The change in volume per atom and density of states near the Fermi level of 12 point defects in crystals that contain nitrogen were calculated with r2SCAN in GPAW 26.7.0 and are tabulated below.

```
crystal,crystal structure,defect,change in volume (%),DOS within 0.4 eV of the Fermi level (states/eV per atom)
HfMoN2,P-6m2,25% V,-1.57,0.43
NbN,WC type,25% Ta,-0.06,0.08
TaN,WC type,25% Nb,0.09,0.05
Hf6CN3,Pm,16.7% Zr,0.75,0.39
Nb2CN,Imm2,25% B,1.42,0.56
Ga2AsN,P3m1,16.7% O,1.47,0.11
TaMoN2,P-3m1,25% C,1.58,0.31
KN3,I4/mcm,16.7% O,1.91,1.23
TaWN2,Pmm2,25% O,2.13,0.49
Ta2W4CN5,Cm,20% O,2.50,0.30
W3Mo5N8,P-6m2,12.5% S,5.02,0.47
ZrHf6N7,C2/m,14.3% Cl,7.82,0.27
```

The highest density of states near the Fermi level, 1.23 states/eV per atom, belongs to KN3 with 16.7% O, the lowest, 0.05 states/eV per atom, to TaN with 25% Nb. The change in volume per atom of these crystals shows no clear dependence on their density of states near the Fermi level.